For 7 films with (11-20) faces, the density of states near the Fermi level, work function, surface energy and mean nearest-neighbour distance were computed at the rev-vdW-DF2 level with CP2K. The results are collected in the table.

```
crystal        crystal structure   film  DOS within 0.2 eV of the Fermi level (states/eV per atom)  work function (eV)  surface energy (J/m²)  mean nearest-neighbour distance (Å)
MoN(11-20)               WC type  5.7 Å                                                        0.5                4.42                    2.3                                 2.10
Ba2N(11-20)                 R-3m  9.9 Å                                                        0.4                2.10                    0.4                                 2.59
BaPdAs(11-20)              P-6m2  8.6 Å                                                        0.8                3.38                    0.9                                 2.77
InBSbN(11-20)               P3m1  5.4 Å                                                        0.3                4.69                    0.5                                 1.83
Al2CS(11-20)                R-3m  4.8 Å                                                        0.3                4.13                    1.9                                 2.05
HfN(11-20)              wurtzite  6.9 Å                                                        0.4                3.87                    1.4                                 2.04
PdTeSe(11-20)               P3m1  7.8 Å                                                        0.6                4.91                    0.9                                 2.60
```

The work function and the surface energy do not appear to be related in any clear way here. The surface energy ranges from 0.4 J/m² for Ba2N(11-20) to 2.3 J/m² for MoN(11-20).